# Crystals that contain niobium and their calculated band gaps

Calculations with G0W0@r2SCAN in VASP supply the band gaps of 9 crystals that contain niobium, and these values make up the table below. The structures on which these results rest had been relaxed with HSE06 beforehand. Unlike the other columns, the mean atomic mass is not calculated but obtained from the formula of each crystal.

| crystal | structure | band gap (eV) | mean atomic mass (u) |
|---|---|---|---|
| Li3NbO4 | I-43m | 6.3 | 22.22 |
| NbAlO4 | P2_12_12 | 4.0 | 30.65 |
| KNbO3 | P4mm | 2.9 | 36.00 |
| Nb2MoO8 | Cmm2 | 2.7 | 37.25 |
| TaNb3Ga4O16 | C2 | 4.9 | 41.44 |
| Y3NbO7 | Cmcm | 4.8 | 42.87 |
| NbTlF8 | Amm2 | 4.0 | 44.93 |
| BaSrScNbO6 | R3 | 4.6 | 45.88 |
| Ta3NbO10 | Cm | 3.3 | 56.84 |

No clear tendency links the mean atomic mass with the band gap in this set of crystals. The band gap ranges from 2.7 eV for Nb2MoO8 to 6.3 eV for Li3NbO4.